## A computational survey of substitution energy and distance to the site's neighbours in point defects in crystals that contain phosphorus

For 11 point defects in crystals that contain phosphorus, the substitution energy and distance to the site's neighbours given below were computed with UPET 0.3.1 at the PET-OMat-S level.

| crystal | crystal structure | defect | substitution energy (eV) | mean distance to neighbours (Å) |
|---|---|---|---|---|
| MoP2 | Cmc2_1 | Ti-doped, cell of 36 atoms | -0.680 | 2.505 |
| KZnP | P6_3/mmc | In-doped, −1% biaxial strain in the (0001) plane, cell of 24 atoms | 1.132 | 2.464 |
| GaIn3P4 | R3m | Si-doped, cell of 32 atoms | 0.961 | 2.372 |
| Al2AsP | P-4m2 | Sn-doped, cell of 32 atoms | 2.661 | 2.604 |
| GaP | I-4m2 | Se-doped, +2.4% biaxial strain in the (001) plane, cell of 32 atoms | -0.067 | 2.579 |
| GaIn2BiP2 | P3m1 | Ge-doped, cell of 24 atoms | -0.057 | 2.520 |
| In3SbP2 | P3m1 | Te-doped, cell of 24 atoms | -0.507 | 2.905 |
| AgP2 | P2_1/c | Ge-doped, cell of 24 atoms | 0.312 | 2.531 |
| HfP | P6_3/mmc | C-doped, cell of 32 atoms | 0.902 | 2.360 |
| Al4As3P | R3m | Si-doped, +3% biaxial strain in the (0001) plane, cell of 32 atoms | 1.562 | 2.413 |
| NbP | Imm2 | Si-doped, +0.75% biaxial strain in the (100) plane, cell of 36 atoms | 1.581 | 2.580 |

Of all entries, Te-doped In3SbP2 shows the largest distance to the site's neighbours, 2.905 Å, whereas the distance to the site's neighbours of C-doped HfP, 2.360 Å, is the smallest. For the crystals listed, the substitution energy shows no evident dependence on the distance to the site's neighbours. Each defect is taken to be neutral, and its energy is defined relative to the pure elements with which atoms are exchanged.